Calculations with PBEsol in SIESTA have given us the density, minimum direct gap and volume per atom of 12 crystals of three elements, which are set out in the table below. The column for mean atomic mass is derived from the formulas alone and required no calculation.

| crystal | structure | density (g/cm³) | minimum direct gap (eV) | mean atomic mass (u) | volume per atom (Å³) |
|---|---|---|---|---|---|
| SrClF | P4/nmm | 4.06 | 6.2 | 47.36 | 19.4 |
| NbAlO4 | C2/m | 4.29 | 3.7 | 30.65 | 11.9 |
| Si3Ge3N8 | Pm | 4.25 | 3.3 | 29.59 | 11.6 |
| NaLi3H4 | Pmmm | 1.04 | 3.3 | 5.98 | 9.5 |
| Y2SeO2 | I4/mmm | 5.57 | 2.5 | 57.76 | 17.2 |
| MgZnO2 | P-6m2 | 4.49 | 2.0 | 30.42 | 11.3 |
| Zn2SeS | R3m | 4.73 | 1.5 | 60.45 | 21.2 |
| MgCdTe2 | P-4m2 | 4.74 | 1.5 | 97.98 | 34.4 |
| Rb2PtSe2 | Immm | 6.15 | 1.5 | 104.79 | 28.3 |
| ZrSi5C6 | P31m | 3.73 | 1.3 | 25.31 | 11.3 |
| CaSiAs2 | I-42d | 3.82 | 1.3 | 54.50 | 23.7 |
| TiSiO4 | Cmmm | 4.23 | 1.0 | 23.32 | 9.2 |

The volume per atom ranges from 9.2 Å³ for TiSiO4 up to 34.4 Å³ for MgCdTe2. On the whole, crystals with a higher mean atomic mass also tend to have a larger volume per atom, although the trend is not without exceptions. This tendency does not hold everywhere. Y2SeO2 has a higher mean atomic mass than SrClF (57.76 u against 47.36 u), yet its volume per atom of 17.2 Å³ is smaller than the 19.4 Å³ of SrClF. For the rest of the table the mean volume per atom is 19.9 Å³, whereas for the 4 crystals that contain oxygen it is 12.4 Å³.